Using VASP at the PBEsol level, we calculated the ionisation energy, electron affinity and band gap of 11 films with (111) faces. The results are tabulated below. Structural relaxation was carried out separately, using PBE, before the properties were calculated.

| crystal | crystal structure | film | ionisation energy (eV) | electron affinity (eV) | band gap (eV) |
|---|---|---|---|---|---|
| CdF2(111) | – | 10 Å, F at the surface | 8.315 | 5.3 | 2.98 |
| Cs2SnI6(111) | Fm-3m | 13.9 Å | 5.743 | 5.3 | 0.44 |
| Cd3Br2F4(111) | – | 10 Å, Br at the surface | 7.131 | 5.2 | 1.95 |
| K2PtCl6(111) | Fm-3m | 17.3 Å | 6.688 | 4.9 | 1.83 |
| Cu2O(111) | Pn-3m | 7.5 Å | 4.943 | 4.4 | 0.53 |
| Ge(111) | diamond | 6.7 Å, H-capped | 4.654 | 4.1 | 0.51 |
| Si(111) | diamond | 9.5 Å, H-capped | 4.799 | 3.8 | 1.03 |
| Rb2TeCl6(111) | Fm-3m | 18.3 Å | 6.232 | 3.6 | 2.65 |
| Cs2TeCl6(111) | Fm-3m | 12.5 Å | 6.151 | 3.4 | 2.78 |
| Mg2Sn(111) | antifluorite | 7.9 Å | 3.585 | 3.2 | 0.43 |
| SrH2(111) | fluorite | 10.2 Å | 4.097 | 2.7 | 1.41 |

- Crystals with a larger electron affinity generally have a higher ionisation energy as well, although the trend is not without exceptions.
- Compare Cu2O(111) with Rb2TeCl6(111): the former has the larger electron affinity, at 4.4 eV against 3.6 eV, but its ionisation energy of 4.943 eV is lower than the 6.232 eV of Rb2TeCl6(111).
- Ge(111) and Cs2TeCl6(111) provide a further counter-example. The electron affinity is larger for Ge(111) than for Cs2TeCl6(111), at 4.1 eV and 3.4 eV respectively, whereas the ionisation energy of Ge(111) (4.654 eV) is lower than that of Cs2TeCl6(111) (6.151 eV).